We run MACE 0.3.16 with MACE-MPA-0 on 8 point defects in crystals that contain silicon and report their calculated distance to the site's neighbours and change in volume per atom in the table.

```
crystal	crystal structure	defect	mean distance to neighbours (Å)	change in volume (%)
Si3N4	I-43d	6.25% C	1.80	1.03
SiGeSn2O8	Cmmm	Ga-doped, cell of 24 atoms	2.00	-2.55
Ta2Si3C5	P3m1	5% B	2.10	0.40
TaSiC2	P3m1	Nb-doped, cell of 32 atoms	2.12	0.28
Si3Ge	Cm	4.17% P	2.40	-0.77
CoSi2	fluorite	Rh-doped, cell of 24 atoms	2.41	1.12
Ni3PdSi4	Pm	16.7% Pt	2.62	3.20
HfTiSi4	F222	Ni-doped, cell of 36 atoms	2.84	-0.33
```

The change in volume per atom does not follow the distance to the site's neighbours in any clear way here. The change in volume per atom reaches its maximum for Ni3PdSi4 with 16.7% Pt (3.20 %) and its minimum for Ga-doped SiGeSn2O8 (-2.55 %).